### Calculated lattice parameter a, density and formation energy of crystals of space group Im-3m that contain germanium

The table below gives the lattice parameter a, density and formation energy of 8 crystals of space group Im-3m that contain germanium. All values were calculated with PBEsol in Quantum ESPRESSO.

```
crystal    a (Å)  density (g/cm³)  formation energy (eV/atom)
Zr4Pt7Ge6  8.257             12.8                       -0.77
Zr4Ir7Ge6  8.141             13.2                       -0.82
Ti4Pd7Ge6  8.051              8.7                       -0.58
Ti4Ir7Ge6  7.982             12.9                       -0.63
Zr4Ni7Ge6  7.846              8.3                       -0.69
Zr4Co7Ge6  7.781              8.6                       -0.67
Ti4Ni7Ge6  7.625              7.8                       -0.57
Ti4Co7Ge6  7.558              8.0                       -0.57
```

Averaged over the 4 crystals that contain zirconium, the formation energy is -0.74 eV/atom. The remaining crystals give a mean of -0.59 eV/atom. In most cases, the crystals with a higher formation energy are those with a smaller lattice parameter a. The tendency does not hold for Ti4Pd7Ge6 and Zr4Ni7Ge6. With -0.58 eV/atom against -0.69 eV/atom, Ti4Pd7Ge6 has the higher formation energy, but with 8.051 Å against 7.846 Å, its lattice parameter a is larger.